For 10 crystals of space group F-43m, the minimum direct gap, effective electron mass and mean nearest-neighbour distance were computed with PBEsol using VASP 6.6.1, and the results are collected in the following table.

\begin{tabular}{lrrr}
\hline
crystal & minimum direct gap (eV) & electron mass (mₑ) & mean nearest-neighbour distance (Å) \\
\hline
CsRbAgAsCl6 & 2.2 & 0.33 & 2.7326 \\
BaNaZrBiO6 & 1.5 & 0.34 & 2.2437 \\
BaSrHfSnO6 & 4.0 & 0.35 & 2.2246 \\
KLaHfPbO6 & 2.7 & 0.43 & 2.2175 \\
ZrSn5N8 & 0.7 & 0.13 & 2.1201 \\
BaCaMgTeO6 & 2.4 & 0.36 & 2.1172 \\
SrSeO4 & 2.9 & 0.40 & 1.8961 \\
Si7GeC8 & 1.3 & 0.31 & 1.8909 \\
ZrSiO4 & 5.0 & 0.67 & 1.6818 \\
HgSO4 & 1.9 & 0.44 & 1.5895 \\
\hline
\end{tabular}

Of the crystals listed, ZrSiO4 has the largest effective electron mass, 0.67 mₑ, and ZrSn5N8 has the smallest effective electron mass, 0.13 mₑ. In general, the effective electron mass is larger where the minimum direct gap is larger.

Compare BaSrHfSnO6 and HgSO4: the minimum direct gap is larger for BaSrHfSnO6 (4.0 eV against 1.9 eV), whereas the effective electron mass of BaSrHfSnO6 is smaller (0.35 mₑ against 0.44 mₑ). This does not follow the tendency. Averaged over the 7 crystals that contain oxygen, the effective electron mass is 0.43 mₑ. For the remaining crystals the mean is 0.26 mₑ.